**Surface energy, mean nearest-neighbour distance and work function across films that contain palladium**

We ran PBEsol calculations in VASP 6.6.1 on 7 films that contain palladium, and what you see in the table are the resulting surface energy, mean nearest-neighbour distance and work function.

| crystal | crystal structure | film | surface energy (J/m²) | mean nearest-neighbour distance (Å) | work function (eV) |
|---|---|---|---|---|---|
| PdIr5(10-10) | P-3m1 | 7.0 Å | 3.0 | 2.6214 | 5.29 |
| AgAu3Pd2(010) | C2/m | 12.8 Å | 1.6 | 2.7729 | 4.94 |
| PdPtSi2(010) | Pmc2_1 | 12.0 Å | 2.2 | 2.3981 | 4.82 |
| PdSi(010) | Pnma | 3.4 Å | 1.5 | 2.3270 | 4.68 |
| NiPdSi2(001) | P2_1 | 9.3 Å | 0.8 | 2.3819 | 4.58 |
| InPd2(100) | Pnma | 5.6 Å | 1.4 | 2.6864 | 4.49 |
| Rb2Pd3Se4(010) | Fddd | 5.5 Å | 0.7 | 2.6135 | 3.63 |

Now compare work function with surface energy: crystals with a larger work function mostly have a higher surface energy too. If you compare AgAu3Pd2(010) with PdPtSi2(010), it goes against the trend. AgAu3Pd2(010) has the larger work function (4.94 eV against 4.82 eV), and still its surface energy (1.6 J/m²) is lower than that of PdPtSi2(010) (2.2 J/m²).